Here you'll find 15 crystals of space group R-3m. For each, the volume per atom, elastic constant C13 and bulk modulus were calculated with MACE-MPA-0 in MACE.

| crystal | volume per atom (Å³) | C13 (GPa) | bulk modulus (GPa) |
|---|---|---|---|
| Na5AuSb2 | 27.6 | 9 | 24 |
| NaPt2S3 | 21.0 | 26 | 41 |
| ZrTiO4 | 10.4 | 207 | 237 |
| Zr4MoN5 | 11.9 | 184 | 238 |
| Hf2FePt3 | 16.7 | 139 | 214 |
| Co4AgPd3 | 13.7 | 90 | 163 |
| CaLaPO | 22.6 | 51 | 67 |
| LaCuPO | 17.5 | 75 | 113 |
| Ga3In2N5 | 11.0 | 96 | 188 |
| Ni3Ag2 | 13.8 | 81 | 135 |
| Bi | 37.0 | 27 | 31 |
| MnCdS2 | 19.4 | 55 | 73 |
| Fe3Ru3S8 | 15.8 | 108 | 110 |
| CuRu | 13.2 | 126 | 212 |
| Zr2Ta3N5 | 11.4 | 268 | 310 |

The elastic constant C13 ranges from 9 GPa for Na5AuSb2 up to 268 GPa for Zr2Ta3N5. There is a general tendency here: the elastic constant C13 is mostly higher where the bulk modulus is higher. Co4AgPd3 and Fe3Ru3S8 go against the trend. With 163 GPa against 110 GPa, Co4AgPd3 has the higher bulk modulus, yet its elastic constant C13 of 90 GPa is lower than the 108 GPa of Fe3Ru3S8. The mean elastic constant C13 is 220 GPa across the 3 crystals that contain zirconium, compared with 74 GPa across the others.